For 7 crystals of space group I4mm, minimum optical phonon frequency, bulk modulus, Young's modulus and mean nearest-neighbour distance were calculated with r2SCAN in the unnamed code. The table sums up what came out.

```
crystal   min. optical phonon at Γ (cm⁻¹)  bulk modulus (GPa)  Young's modulus (GPa)  mean nearest-neighbour distance (Å)
YSc3InN5                           103.46               193.0                    331                                 2.24
TiAlCu                             188.90               133.6                    179                                 2.59
Ca4BiPO                             82.35                52.9                     93                                 2.59
Ca4BiAsO                            76.29                51.2                     90                                 2.63
NbVMo                              190.00               206.7                     68                                 2.68
Ca4BiSbO                            70.46                47.0                     81                                 2.71
TiWGe                              173.67               194.3                    266                                 2.72
```

Sorting by minimum optical phonon frequency mostly sorts by bulk modulus as well: crystals with a higher minimum optical phonon frequency generally show a higher bulk modulus. TiAlCu goes against this: its minimum optical phonon frequency is higher than that of YSc3InN5 (188.90 cm⁻¹ against 103.46 cm⁻¹), yet its bulk modulus is lower (133.6 GPa against 193.0 GPa). The highest minimum optical phonon frequency in the table belongs to NbVMo, at 190.00 cm⁻¹, and the lowest to Ca4BiSbO, at 70.46 cm⁻¹. The minimum optical phonon frequency drops steadily through Ca4BiPO 82.35 cm⁻¹, Ca4BiAsO 76.29 cm⁻¹, Ca4BiSbO 70.46 cm⁻¹, as one element moves down its group.